Calculations with LDA in SIESTA yield the density of states near the Fermi level and work function of the 10 films with (001) faces in the table. Before these calculations, the structures were relaxed with PBE.

| crystal | crystal structure | film | DOS within 0.2 eV of the Fermi level (states/eV per atom) | work function (eV) |
|---|---|---|---|---|
| Zr2Hf3(001) | C2/m | 7.2 Å | 1.45 | 3.228 |
| TiNiSi(001) | Pnma | 3.5 Å | 1.17 | 3.823 |
| TiB(001) | Pnma | 4.6 Å | 1.06 | 3.606 |
| CoNiSiGe(001) | P2_1 | 4.6 Å | 0.76 | 4.694 |
| NiPd2IrGe2(001) | P-4m2 | 19.3 Å | 0.48 | 4.930 |
| NiSi(001) | Pnma | 11.2 Å | 0.41 | 4.504 |
| ZrSi2(001) | Cmcm | 7.4 Å | 0.41 | 4.295 |
| PtSb2(001) | Pa-3 | 9.8 Å | 0.37 | 4.872 |
| ZrN(001) | rock salt | 6.9 Å | 0.31 | 2.473 |
| ZrC(001) | rock salt | 11.8 Å | 0.17 | 4.195 |

In this table, the work function and the density of states near the Fermi level show no clear connection. In the table, the highest density of states near the Fermi level belongs to Zr2Hf3(001) (1.45 states/eV per atom) and the lowest density of states near the Fermi level to ZrC(001) (0.17 states/eV per atom).